Calculated maximum zone-centre phonon frequency without LO shift, elastic constant C33, minimum optical phonon frequency and elastic constant C13 for crystals that contain silicon

The table below lists the calculated maximum zone-centre phonon frequency without LO shift, elastic constant C33, minimum optical phonon frequency and elastic constant C13 of 11 crystals that contain silicon. All values were obtained with PET-OMAD-S in UPET.

```
crystal            max. phonon at Γ, no LO shift (cm⁻¹)  C33 (GPa)  min. optical phonon at Γ (cm⁻¹)  C13 (GPa)
SiO2 (P4_32_12)                                  1165.6      39.30                               34      −9.20
LaOs2Si2 (I4/mmm)                                 377.2     182.63                              103      94.00
Hf2Si2PBr (P4mm)                                  344.6     191.56                               98      75.20
Si2GeSnC2 (I-4m2)                                 631.0     217.23                              133      94.01
HfPdRuSi2 (I-4m2)                                 588.0     341.68                               94     121.89
Co3PtSi4 (R3)                                     404.1     363.51                              116     161.58
V2SiC (R-3m)                                      720.4     389.83                              159     142.12
MoSiGe (I4mm)                                     346.2     412.12                              200      91.73
Si3Sn2C5 (R3m)                                    859.2     419.65                               75      66.43
Si7PbC8 (R3m)                                     892.2     464.55                               55      62.79
ZrSi7C8 (P3m1)                                    897.0     466.14                               16      67.83
```

The minimum optical phonon frequency ranges from 16 cm⁻¹ for ZrSi7C8 to 200 cm⁻¹ for MoSiGe. There is a general tendency for the elastic constant C13 to be higher where the minimum optical phonon frequency is higher. One departure from the rule concerns MoSiGe and HfPdRuSi2. Although MoSiGe has the higher minimum optical phonon frequency (200 cm⁻¹, compared with 94 cm⁻¹), its elastic constant C13 of 91.73 GPa is lower than the 121.89 GPa of HfPdRuSi2. A further departure from the trend concerns Si7PbC8 and ZrSi7C8. Although the minimum optical phonon frequency of Si7PbC8 is higher, at 55 cm⁻¹ compared with 16 cm⁻¹, its elastic constant C13 is lower, with 62.79 GPa against 67.83 GPa for ZrSi7C8.